Volume per atom and formation energy of crystals that contain aluminium

For each of 10 crystals that contain aluminium, the following table gives the volume per atom and formation energy as calculated with PBEsol in the unnamed plane-wave code.

| crystal | volume per atom (Å³) | formation energy (eV/atom) |
|---|---|---|
| Al2CoB6 (R-3m) | 8.126 | -0.0432 |
| Al3InN4 (P3m1) | 11.645 | -1.0176 |
| Ti2Al2Cu2PtRh (P-4m2) | 13.874 | -0.6758 |
| TaAl6Cu (P4/mmm) | 15.229 | -0.1024 |
| AlBAs2 (P3m1) | 18.030 | 0.0183 |
| Al2GaIn (Pm) | 19.155 | 0.1037 |
| Al3InSbAs2P (Amm2) | 19.825 | -0.1334 |
| Al3InAs2P2 (C2) | 22.727 | -0.4272 |
| Al2In2BAs5 (R3m) | 23.045 | -0.0675 |
| La2TiAlSe6 (P4/mmm) | 23.336 | -1.2339 |

Here the volume per atom and the formation energy appear to be largely unrelated. Splitting the table into the 3 crystals that contain boron and the rest gives mean values of formation energy of -0.0308 eV/atom and -0.4981 eV/atom, respectively.